Crystals of space group R-3: computed volume per atom and net spin moment per atom

Using VASP 6.6.1 at the PBE level, we obtain the volume per atom and net spin moment per atom of 8 crystals of space group R-3, listed in the table.

```
crystal       volume per atom (Å³)  net moment per atom (μB)
V2Te3                         25.0                       0.8
Co3CuBi8                      24.0                       0.0
Y3MnAu5                       21.4                       0.4
Y6Cr2Au9Pt                    21.2                       0.4
Ni6Pd14Bi6Sb                  17.0                       0.0
Hf3Co3Ni                      14.8                       0.1
HfMnO3                        12.3                       0.0
Mn3SO6                        10.8                       1.5
```

We find no clear connection between the net spin moment per atom and the volume per atom here. V2Te3 has the largest volume per atom in the table (25.0 Å³), and Mn3SO6 has the smallest volume per atom (10.8 Å³). For the 3 crystals that contain manganese, the mean volume per atom is 14.8 Å³, compared with 20.4 Å³ for the rest.